## Minimum direct gaps across a set of crystals that contain caesium

The table below lists the minimum direct gaps of 10 crystals that contain caesium, which I calculated with PW91 in GPAW. Before these runs, the structures had already been relaxed with PBE. Unlike the other columns, the mean atomic mass came from the formula alone.

| crystal | structure | minimum direct gap (eV) | mean atomic mass (u) |
|---|---|---|---|
| CsAsF6 | R-3 | 4.93 | 40 |
| CsCdF3 | cubic perovskite | 4.19 | 60 |
| CsRbZrCl6 | F-43m | 3.66 | 58 |
| CsHgF3 | cubic perovskite | 2.58 | 78 |
| CsSnF3 | cubic perovskite | 1.75 | 62 |
| CsLaTi2O6 | P4/mmm | 1.73 | 46 |
| CsPbI3 | cubic perovskite | 1.43 | 144 |
| Cs3K3Br2O2 | Fmmm | 0.54 | 71 |
| Cs2SnI4Br2 | Imm2 | 0.49 | 117 |
| Cs3Rb3Br2O2 | Fmmm | 0.32 | 85 |

CsAsF6 had the largest minimum direct gap in the table (4.93 eV), and Cs3Rb3Br2O2 had the smallest minimum direct gap (0.32 eV). The mean atomic mass and the minimum direct gap tended to move in opposite directions: where the mean atomic mass was higher, the minimum direct gap was mostly smaller. CsCdF3 and CsLaTi2O6 did not fit this. The mean atomic mass of CsCdF3 was higher (60 u against 46 u), but its minimum direct gap was larger, 4.19 eV against 1.73 eV.